## Point defects in crystals that contain bromine: maximum gap near the Fermi level and substitution energy

This memo reports maximum gap near the Fermi level and substitution energy for 8 point defects in crystals that contain bromine. All values come from PBE calculations in CP2K.

| crystal | crystal structure | defect | max. gap near the Fermi level (eV) | substitution energy (eV) |
|---|---|---|---|---|
| Li2BrCl | P4/mmm | Mg-doped, cell of 32 atoms | 4.148 | 2.733 |
| Li3BrCl2 | P3m1 | Se-doped, cell of 48 atoms | 3.576 | 2.849 |
| Li4Br3Cl | Pm-3m | Te-doped, cell of 32 atoms | 3.284 | 3.127 |
| Na3BrO | Pm-3m | Te-doped, cell of 40 atoms | 1.787 | 2.409 |
| PbSbS2Br | C2/m | Cl-doped, cell of 30 atoms | 0.985 | −0.387 |
| CaPdBr6 | R-3 | Pt-doped, cell of 32 atoms | 0.610 | −0.261 |
| Cu6As2P3Br3 | R3 | Pb-doped, cell of 28 atoms | 0.494 | −0.079 |
| Ag4Br3Cl | Pm-3m | Zn-doped, cell of 32 atoms | 0.445 | 0.284 |

Crystals with a larger maximum gap near the Fermi level mostly have a higher substitution energy as well. One exception is Cl-doped PbSbS2Br compared with Zn-doped Ag4Br3Cl. Its maximum gap near the Fermi level is larger (0.985 eV against 0.445 eV), while its substitution energy is lower (−0.387 eV against 0.284 eV).

All defects are neutral, and their energies refer to atoms exchanged with the pure elements.